## Results for films with (100) faces: minimum direct gap, ionisation energy and mean nearest-neighbour distance

For 7 films with (100) faces, minimum direct gap, ionisation energy and mean nearest-neighbour distance were calculated with r2SCAN using VASP 6.6.1. The results are given below.

| crystal | crystal structure | film | minimum direct gap (eV) | ionisation energy (eV) | mean nearest-neighbour distance (Å) |
|---|---|---|---|---|---|
| SnO2(100) | rutile | 12.1 Å | 2.1 | 8.428 | 2.04 |
| HfSiO4(100) | P-42_1m | 6.7 Å | 4.0 | 8.160 | 1.69 |
| ScTaO4(100) | I-4m2 | 5.9 Å | 2.8 | 6.524 | 1.93 |
| InCl(100) | Cmcm | 6.4 Å | 2.2 | 5.367 | 2.74 |
| Ga2InAs2P(100) | Imm2 | 8.1 Å | 1.5 | 5.350 | 2.41 |
| Al4GaSb5(100) | Imm2 | 8.7 Å | 1.0 | 5.035 | 2.66 |
| Mg4ZnO5(100) | C2/m | 8.6 Å | 0.5 | 4.460 | 1.96 |

Crystals with a larger minimum direct gap mostly have a higher ionisation energy as well. The tendency does not hold for ScTaO4(100) compared with SnO2(100). Although the minimum direct gap of ScTaO4(100) is larger (2.8 eV against 2.1 eV), its ionisation energy, 6.524 eV, is lower than the 8.428 eV of SnO2(100). Of all entries, HfSiO4(100) has the largest minimum direct gap, 4.0 eV, and Mg4ZnO5(100) the smallest, 0.5 eV.